### Band gaps across crystals of space group Amm2 that contain cadmium

11 crystals of space group Amm2 that contain cadmium listed. Their band gaps were calculated with PBE, run in GPAW 26.7.0. Before these runs, all structures were relaxed with PBEsol. The mean atomic mass column comes from the formula, not from the calculations.

```
crystal       mean atomic mass (u)  band gap (eV)
Mg3CdF8                         28          4.918
MgCdH3F                         26          1.956
Zn3CdS4                         55          1.875
MgCdSe2                         74          1.417
Zn3CdTe2S2                      78          0.611
Cs2CdSnBr5Cl                    93          0.534
Zn3Ga2Cd3                       84          0.000
CdHgTeSe                       130          0.000
CdCu3S4                         54          0.000
CdPbTeSe                       132          0.000
ZnCd5BiAsP2                     97          0.000
```

Mean atomic mass and band gap tend to move in opposite directions here. There are exceptions. Zn3CdTe2S2 and CdCu3S4 go against this. Mean atomic mass: 78 u for Zn3CdTe2S2, 54 u for CdCu3S4. Band gap: 0.611 eV for Zn3CdTe2S2, 0.000 eV for CdCu3S4. So Zn3CdTe2S2 has the higher mean atomic mass but the larger band gap. Of these crystals, 3 contain magnesium. Their band gaps average 2.764 eV, against 0.378 eV for the others.